## Table of minimum direct gaps for crystals of space group P3m1

For 10 crystals of space group P3m1, the minimum direct gaps were calculated with WC in GPAW 26.7.0 and collected in the table below. The crystal structures had been relaxed with PBEsol before these calculations. The mean atomic mass in the table was not a result of the calculations but followed from the formula.

```json
[
  {"crystal": "Zn5PbTe5Se", "minimum direct gap (eV)": 0.17, "mean atomic mass (u)": 104.3},
  {"crystal": "ZnHgPbS3", "minimum direct gap (eV)": 0.68, "mean atomic mass (u)": 94.9},
  {"crystal": "Zn2TeS", "minimum direct gap (eV)": 0.21, "mean atomic mass (u)": 72.6},
  {"crystal": "AlGa3As2P2", "minimum direct gap (eV)": 1.01, "mean atomic mass (u)": 56.0},
  {"crystal": "Al2GaSbP2", "minimum direct gap (eV)": 0.60, "mean atomic mass (u)": 51.2},
  {"crystal": "AlGaIn2N4", "minimum direct gap (eV)": 0.18, "mean atomic mass (u)": 47.8},
  {"crystal": "Al3SbP2", "minimum direct gap (eV)": 0.70, "mean atomic mass (u)": 44.1},
  {"crystal": "GaB2PN2", "minimum direct gap (eV)": 0.75, "mean atomic mass (u)": 25.1},
  {"crystal": "B2PN", "minimum direct gap (eV)": 1.00, "mean atomic mass (u)": 16.7},
  {"crystal": "AlBN2", "minimum direct gap (eV)": 5.03, "mean atomic mass (u)": 16.5}
]
```

In most pairs of crystals, the one with the higher mean atomic mass had the smaller minimum direct gap. An example that did not follow was ZnHgPbS3 against AlGaIn2N4. The mean atomic mass was 94.9 u for ZnHgPbS3 and 47.8 u for AlGaIn2N4, yet the minimum direct gap of ZnHgPbS3 (0.68 eV) was larger than that of AlGaIn2N4 (0.18 eV). The minimum direct gap was largest for AlBN2 and smallest for Zn5PbTe5Se, with values of 5.03 eV and 0.17 eV.

These calculations did not show whether all of these crystals can be made, and some of them exist only on paper.